We calculated the formation energy, mean nearest-neighbour distance and density of 9 crystals of three elements with r2SCAN+SOC, using the unnamed plane-wave code, and the results are given below. The mean atomic mass needed no calculation beyond the formula.

| crystal | formation energy (eV/atom) | mean atomic mass (u) | mean nearest-neighbour distance (Å) | density (g/cm³) |
|---|---|---|---|---|
| Hf2TaN (Cmmm) | -0.85 | 138 | 2.20 | 14.2 |
| HfTaCu2 (P-6m2) | 0.31 | 122 | 2.79 | 12.6 |
| Ta4NbC4 (I4/m) | -0.75 | 96 | 2.14 | 13.1 |
| Ta3MoC4 (Pmmm) | -0.52 | 86 | 2.21 | 13.0 |
| ZrHf3N4 (I4/mmm) | -1.89 | 85 | 2.26 | 12.1 |
| ZrTa3C4 (Pmmm) | -0.83 | 85 | 2.24 | 12.3 |
| TaNbN2 (P-6) | -1.35 | 75 | 2.09 | 11.0 |
| Mg2InN (R-3m) | -0.57 | 44 | 2.40 | 4.4 |
| Ti4CN2 (I4/mmm) | -1.48 | 33 | 2.08 | 5.0 |

The density ranged from 4.4 g/cm³ for Mg2InN to 14.2 g/cm³ for Hf2TaN. As a tendency, crystals with a higher mean atomic mass also showed a higher density. One exception was HfTaCu2: its mean atomic mass was higher than that of Ta4NbC4 (122 u against 96 u), yet its density was lower (12.6 g/cm³ against 13.1 g/cm³). HfTaCu2 was less dense than Ta4NbC4 although its atoms were heavier, because they took up more room (16.006 Å³ per atom against 12.144 Å³). For the crystals that contain tantalum, 6 in all, the mean density came to 12.7 g/cm³. The others averaged 7.2 g/cm³.